Crystals that contain lithium: calculated elastic constant C33 and elastic constant C11

Gathered in the table are 7 crystals that contain lithium, together with their elastic constant C33 and elastic constant C11 as calculated with CP2K 2026.2 using PBE+D3(BJ).

```
crystal           C33 (GPa)  C11 (GPa)
Li3SI (R3)               56         54
LiAlS2 (R3m)             71         97
LiAlSe2 (R3m)            59         79
LiAlTe2 (R3m)            51         64
LiCl (wurtzite)          37         37
Li3Ag (P6_3/mmc)         66         51
LiAsO2 (R-3m)           157        217
```

The data suggest that the elastic constant C33 is generally higher in crystals whose elastic constant C11 is higher. One pair that goes against it is LiAlTe2 and Li3Ag. Although LiAlTe2 has the higher elastic constant C11, 64 GPa compared with 51 GPa, its elastic constant C33 of 51 GPa is lower than the 66 GPa of Li3Ag. Replacing one element by the next heavier member of its group, as in LiAlS2 71 GPa, LiAlSe2 59 GPa, LiAlTe2 51 GPa, lowers the elastic constant C33 each time.